Table of density, longitudinal speed of sound and Poisson's ratio for crystals that contain nitrogen

Calculated with PET-OMAD-S in UPET 0.3.1, the density, longitudinal speed of sound and Poisson's ratio of 8 crystals that contain nitrogen are collected in the table below.

| crystal | structure | density (g/cm³) | longitudinal speed of sound (km/s) | Poisson's ratio |
|---|---|---|---|---|
| ScAl2BiN4 | R-3m | 6.9 | 7.2 | 0.26 |
| ZrHf2MoN4 | P-6m2 | 11.0 | 6.2 | 0.28 |
| Zr3CN | R3m | 6.8 | 6.3 | 0.27 |
| HfN | rock salt | 14.1 | 5.8 | 0.25 |
| ZrNbCN | P3m1 | 7.7 | 7.6 | 0.26 |
| ScAlN2 | R3m | 3.4 | 8.6 | 0.33 |
| Al2InN3 | P3m1 | 4.8 | 7.6 | 0.29 |
| Al4P3N | Pm-3m | 3.1 | 8.4 | 0.30 |

- Of all entries, ScAlN2 has the highest Poisson's ratio, at 0.33, and HfN the lowest, at 0.25.
- Where the density is higher, the Poisson's ratio tends to be lower.
- Against the tendency, ZrHf2MoN4 has a higher density than ScAl2BiN4 (11.0 g/cm³ against 6.9 g/cm³) and still a Poisson's ratio that is higher, 0.28 against 0.26.
- A mean Poisson's ratio of 0.29 is found for the 4 crystals that contain aluminium, against 0.27 for the others.